Here we have calculated the minimum direct gap, electron affinity, mean nearest-neighbour distance and ionisation energy for 20 films with (110) faces that contain chlorine, using PBEsol as the method and VASP 6.6.1 as the program, and collected the results in a table.

| crystal | crystal structure | film | minimum direct gap (eV) | electron affinity (eV) | mean nearest-neighbour distance (Å) | ionisation energy (eV) |
|---|---|---|---|---|---|---|
| CsCl(110) | CsCl type | 17.3 Å | 4.51 | 0.9 | 3.4931 | 5.447 |
| RbCl(110) | CsCl type | 8.2 Å | 4.23 | 1.2 | 3.3371 | 5.458 |
| RbK2Cl3(110) | I4/mmm | 6.3 Å | 4.89 | 1.2 | 3.1065 | 6.131 |
| CsTlICl(110) | P4mm | 3.4 Å | 2.81 | 2.0 | 3.1037 | 4.841 |
| CsKCl2(110) | – | 9 Å, Cs at the surface | 4.00 | 0.9 | 3.0990 | 4.856 |
| RbKCl2(110) | – | 9 Å, Rb at the surface | 4.40 | 1.2 | 3.0920 | 5.635 |
| KCl(110) | – | 9 Å, K at the surface | 4.45 | 1.4 | 3.0319 | 5.851 |
| KNaCl2(110) | – | 9 Å, Na at the surface | 4.13 | 2.2 | 2.8392 | 6.315 |
| Na3BrCl2(110) | I4/mmm | 11.4 Å | 4.69 | 1.9 | 2.7973 | 6.533 |
| NaCl(110) | rock salt | 5.9 Å | 4.10 | 2.0 | 2.7521 | 6.060 |
| Cs2SnCl6(110) | Fm-3m | 14.6 Å | 2.64 | 4.5 | 2.6959 | 7.171 |
| CaBrCl(110) | P2/m | 7.1 Å | 4.58 | 2.5 | 2.6854 | 7.044 |
| Cs2TiBr2Cl4(110) | Imm2 | 6.0 Å | 1.93 | 4.4 | 2.6347 | 6.288 |
| NaLiCl2(110) | – | 7 Å, Na at the surface | 4.56 | 1.4 | 2.5427 | 6.008 |
| LiAgCl2(110) | – | 7 Å, Ag at the surface | 2.30 | 4.1 | 2.5347 | 6.063 |
| K2PtCl6(110) | Fm-3m | 10.3 Å | 1.79 | 5.1 | 2.5262 | 6.871 |
| Li3ICl2(110) | I4/mmm | 5.5 Å | 5.18 | 1.6 | 2.4932 | 6.722 |
| Cu2Ag3Cl5(110) | – | 10 Å, Cu at the surface | 0.58 | 5.3 | 2.4486 | 5.888 |
| ZnCl2(110) | I-42d | 7.8 Å | 3.82 | 3.8 | 2.1999 | 7.648 |
| Li2ClF(110) | P4/mmm | 16.5 Å | 6.26 | 1.2 | 2.0980 | 7.416 |

If we sort the table by mean nearest-neighbour distance, CsCl(110) comes out on top with 3.4931 Å, and Li2ClF(110) sits at the bottom with 2.0980 Å. There is a clear inverse trend between the mean nearest-neighbour distance and the ionisation energy. On the whole, the crystals with a larger mean nearest-neighbour distance show a lower ionisation energy.

An exception can be found in Na3BrCl2(110) and Cu2Ag3Cl5(110). With 2.7973 Å, Na3BrCl2(110) has a larger mean nearest-neighbour distance than Cu2Ag3Cl5(110) with 2.4486 Å, yet its ionisation energy (6.533 eV) is higher than the ionisation energy of Cu2Ag3Cl5(110) (5.888 eV). RbK2Cl3(110) and CsKCl2(110) are close in mean nearest-neighbour distance, at 3.1065 Å and 3.0990 Å, but they differ clearly in ionisation energy, which is 6.131 eV for RbK2Cl3(110) and 4.856 eV for CsKCl2(110).